Calculations with PBE in the unnamed code provided the densities of 16 crystals of four elements, which are presented in the following table. Unlike the other columns, the mean atomic mass is not a result of the calculations but is obtained from the formula of each crystal. Whether all of these crystals can actually be made is not shown by calculations of this kind, and some of them exist only on paper.

```
crystal,structure,mean atomic mass (u),density (g/cm³)
TaWCN,Pmm2,97.7,15.06
NiPtIr3Si5,P4mm,97.1,12.15
Al2GaPd2Pt,Cmmm,88.6,9.95
HfNb2VC4,R3m,57.9,8.73
Ti2NiIrSi2,P2_1/m,67.1,7.98
Li2Ta2PbO7,I4/mmm,57.9,7.84
BaSrHf2O6,Fm-3m,67.8,7.71
SrCaHf2O6,I-42m,58.1,7.09
Ta2NbBiO10,Pm,58.8,6.57
SrTi2PbO6,P4mm,48.7,6.37
AlGa4In3N8,Pm,47.6,6.04
Ba2YCu3O6,P4/mmm,54.2,5.92
ZnFeNiO4,Imma,34.8,5.73
GaInSbAs,P222_1,95.3,5.31
Ta2NbVO10,Amm2,47.6,4.72
Al2GaAsN2,Imm2,37.8,4.45
```

With a density of 15.06 g/cm³, TaWCN stands at the top of the set. Al2GaAsN2 stands at the bottom, with 4.45 g/cm³. A positive relation between density and mean atomic mass is apparent. Crystals whose density is higher generally have a higher mean atomic mass, though not in every case.

HfNb2VC4 and GaInSbAs go against this tendency. HfNb2VC4 has the higher density of the two (8.73 g/cm³ against 5.31 g/cm³). Yet its mean atomic mass is lower: 57.9 u against 95.3 u. The atoms of GaInSbAs take up more room than those of HfNb2VC4, at 29.8 Å³ against 11.0 Å³ per atom. This is why GaInSbAs has the lower density although its atoms are heavier.